Calculated elastic constant C11, Grüneisen parameter and Young's modulus for crystals that contain gallium

For this table we calculated the elastic constant C11, Grüneisen parameter and Young's modulus of 10 crystals that contain gallium, using PET-OMAD-S as implemented in UPET.

| crystal | structure | C11 (GPa) | Grüneisen parameter at 300 K | Young's modulus (GPa) |
|---|---|---|---|---|
| GaInP2 | R3m | 120 | 0.6 | 88 |
| GaIn3P4 | P-43m | 96 | 0.6 | 83 |
| GaAlN2 | P3m1 | 347 | 0.7 | 268 |
| TiGa | P4/mmm | 176 | 1.5 | 156 |
| SrGa2 | P6/mmm | 96 | 1.7 | 66 |
| GaB2Sb3 | P3m1 | 131 | 0.6 | 101 |
| AlGa3Sb4 | P-4m2 | 89 | 0.7 | 68 |
| Ti3Ga | P6_3/mmc | 203 | 0.2 | 151 |
| GaBP2 | R3m | 190 | 0.8 | 163 |
| Ga2BiP | I-42d | 83 | 0.7 | 75 |

On the whole, Young's modulus and elastic constant C11 rise together here: a higher Young's modulus usually comes with a higher elastic constant C11. The trend does not hold for Ga2BiP and SrGa2. Ga2BiP has a higher Young's modulus than SrGa2 (75 GPa and 66 GPa). Its elastic constant C11 of 83 GPa is still lower than the 96 GPa of SrGa2. If you sort by Young's modulus, GaAlN2 comes out on top with 268 GPa, while SrGa2 sits at the bottom with 66 GPa.